Below are the surface energy, electron affinity, mean nearest-neighbour distance and minimum direct gap of 8 films that contain arsenic. They were calculated with VASP, using r2SCAN.

| crystal | crystal structure | film | surface energy (J/m²) | electron affinity (eV) | mean nearest-neighbour distance (Å) | minimum direct gap (eV) |
|---|---|---|---|---|---|---|
| CdSnAs2(11-20) | R-3m | 4.0 Å | 0.28 | 3.898 | 2.528 | 1.7 |
| AlIn2Sb2As(010) | Imm2 | 13.2 Å | 0.47 | 3.983 | 2.636 | 0.8 |
| In2AsP(11-20) | P3m1 | 4.2 Å | 0.49 | 3.487 | 2.515 | 2.2 |
| In3SbAsP(100) | Imm2 | 6.5 Å | 0.58 | 4.451 | 2.635 | 0.9 |
| In4AsP3(010) | Cm | 10.5 Å | 0.60 | 3.927 | 2.543 | 1.5 |
| Ga6SbAs5(10-10) | P31m | 6.1 Å | 0.64 | 4.460 | 2.445 | 1.4 |
| Ga2BAs3(11-20) | P3m1 | 5.8 Å | 0.66 | 4.955 | 2.246 | 0.5 |
| GaAlAs2(010) | Cm | 6.0 Å | 0.75 | 4.413 | 2.429 | 1.3 |

As a tendency, the electron affinity was smaller for crystals with a larger minimum direct gap. Ga6SbAs5(10-10) was an exception when compared with AlIn2Sb2As(010). Its minimum direct gap was larger, 1.4 eV against 0.8 eV, and yet its electron affinity was larger, 4.460 eV against 3.983 eV.